In this table you will find 18 titanium vacancies. I computed their outward shift of the neighbours, density of states near the Fermi level and maximum shift of a host atom with PBE, running the unnamed code.

<table>
<tr><th>crystal</th><th>crystal structure</th><th>defect</th><th>mean outward shift of neighbours (Å)</th><th>DOS within 0.4 eV of the Fermi level (states/eV per atom)</th><th>max. shift of a host atom (Å)</th></tr>
<tr><td>TiTa3</td><td>Fm-3m</td><td>Ti vacancy, cell of 31 atoms</td><td>-0.168</td><td>1.444</td><td>0.2</td></tr>
<tr><td>Ti2SiGe</td><td>P2/m</td><td>Ti vacancy, cell of 23 atoms</td><td>-0.034</td><td>0.702</td><td>0.1</td></tr>
<tr><td>ZrTi7N4</td><td>Amm2</td><td>Ti vacancy (site 2 of 4), cell of 23 atoms</td><td>0.040</td><td>0.644</td><td>0.1</td></tr>
<tr><td>Ti5TlSe8</td><td>C2/m</td><td>Ti vacancy (site 2 of 3), cell of 27 atoms</td><td>-0.045</td><td>0.604</td><td>0.7</td></tr>
<tr><td>TiAl4W</td><td>Amm2</td><td>Ti vacancy, cell of 35 atoms</td><td>-0.039</td><td>0.557</td><td>0.1</td></tr>
<tr><td>TiReSi</td><td>P-62m</td><td>Ti vacancy, cell of 26 atoms</td><td>-0.042</td><td>0.519</td><td>0.2</td></tr>
<tr><td>TiSi</td><td>Pnma</td><td>Ti vacancy, cell of 31 atoms</td><td>-0.089</td><td>0.504</td><td>0.1</td></tr>
<tr><td>HfTi7Si8</td><td>Pm</td><td>Ti vacancy (site 6 of 7), cell of 31 atoms</td><td>-0.067</td><td>0.483</td><td>0.1</td></tr>
<tr><td>TiAlWC</td><td>R3m</td><td>Ti vacancy, cell of 27 atoms</td><td>-0.004</td><td>0.466</td><td>0.1</td></tr>
<tr><td>TiSi2</td><td>Fddd</td><td>Ti vacancy, +2.4% biaxial strain in the (001) plane, cell of 35 atoms</td><td>-0.036</td><td>0.432</td><td>0.1</td></tr>
<tr><td>Ti3Al2W3C4</td><td>P-3m1</td><td>Ti vacancy (6-fold site), cell of 47 atoms</td><td>0.019</td><td>0.401</td><td>0.1</td></tr>
<tr><td>TiTaAlC</td><td>P6_3mc</td><td>Ti vacancy, cell of 31 atoms</td><td>0.069</td><td>0.376</td><td>0.1</td></tr>
<tr><td>Ti5SnN6</td><td>C2/m</td><td>Ti vacancy (site 3 of 3), cell of 23 atoms</td><td>0.136</td><td>0.373</td><td>0.2</td></tr>
<tr><td>Hf2TiNb3N6</td><td>P3m1</td><td>Ti vacancy, cell of 47 atoms</td><td>0.085</td><td>0.327</td><td>0.1</td></tr>
<tr><td>HfTi5W2C8</td><td>C2/m</td><td>Ti vacancy (site 3 of 3), cell of 31 atoms</td><td>0.091</td><td>0.318</td><td>0.1</td></tr>
<tr><td>TiTaSi4</td><td>F222</td><td>Ti vacancy, cell of 35 atoms</td><td>-0.029</td><td>0.314</td><td>0.1</td></tr>
<tr><td>Ti6CN5</td><td>Cmmm</td><td>Ti vacancy (site 4 of 4), cell of 23 atoms</td><td>0.057</td><td>0.304</td><td>0.1</td></tr>
<tr><td>Ti2Ta2NbC5</td><td>Cm</td><td>Ti vacancy (site 2 of 2), cell of 29 atoms</td><td>0.065</td><td>0.268</td><td>0.1</td></tr>
</table>

I find the highest density of states near the Fermi level for the Ti vacancy in TiTa3, at 1.444 states/eV per atom, and the lowest for the Ti vacancy in Ti2Ta2NbC5, at 0.268 states/eV per atom. As a rough rule, the larger the outward shift of the neighbours, the lower the density of states near the Fermi level, with some exceptions. Compare the Ti vacancy in Ti2SiGe and the Ti vacancy in TiSi. The outward shift of the neighbours is -0.034 Å for the Ti vacancy in Ti2SiGe and -0.089 Å for the Ti vacancy in TiSi, the density of states near the Fermi level 0.702 states/eV per atom and 0.504 states/eV per atom. Here the crystal with the larger outward shift of the neighbours has the higher density of states near the Fermi level, contrary to the trend.